## Films with (010) faces: mean nearest-neighbour distance and surface energy

Calculations with PET-MAD-S 1.6+D3(BJ) in UPET 0.3.1 gave the mean nearest-neighbour distance and surface energy of 16 films with (010) faces, which are listed in the table.

```
crystal,crystal structure,film,mean nearest-neighbour distance (Å),surface energy (J/m²)
Cd5HgS6(010),Cm,12.6 Å,2.4858,0.57
Sc4AlInN6(010),Cmmm,13.4 Å,2.1305,1.49
GaAlAs2(010),Cm,4.0 Å,2.3979,0.73
Ga3AsP2(010),Imm2,5.8 Å,2.3527,1.06
SrF2(010),Pnma,7.5 Å,2.3844,0.81
Sb2Te2Se(010),Cm,4.2 Å,2.6810,0.26
ZrHfSe4(010),P2_1/m,4.0 Å,2.5602,0.49
LaNbO4(010),C2/c,5.7 Å,1.9287,1.15
AlGa2As3(010),Cmc2_1,3.5 Å,2.3995,0.64
YSc2InN4(010),C2/m,6.6 Å,2.1071,2.54
Al2GaAs2P(010),Cm,10.0 Å,2.3729,1.00
NaLi2Sc3N3Cl3(010),Cm,15.0 Å,2.1916,1.35
AlGaSe3(010),Cm,5.7 Å,2.3632,0.30
Cd4SeS3(010),Cm,6.4 Å,2.4929,0.54
Cd2HgTe2S(010),Imm2,8.9 Å,2.6464,0.35
Sc2InN3(010),Immm,4.5 Å,2.2059,1.45
```

The surface energy ranged from 0.26 J/m² for Sb2Te2Se(010) to 2.54 J/m² for YSc2InN4(010). Where the mean nearest-neighbour distance was larger, the surface energy was mostly lower. Not every pair followed it. Cd5HgS6(010) had a larger mean nearest-neighbour distance than AlGaSe3(010) (2.4858 Å against 2.3632 Å), but a surface energy of 0.57 J/m², which was higher than the 0.30 J/m² of AlGaSe3(010). Sc4AlInN6(010) and YSc2InN4(010) had nearly the same mean nearest-neighbour distance (2.1305 Å and 2.1071 Å) but clearly different surface energies (1.49 J/m² and 2.54 J/m²). Of the crystals in the table, 3 contain indium. Their mean surface energy was 1.83 J/m², against 0.71 J/m² for the others.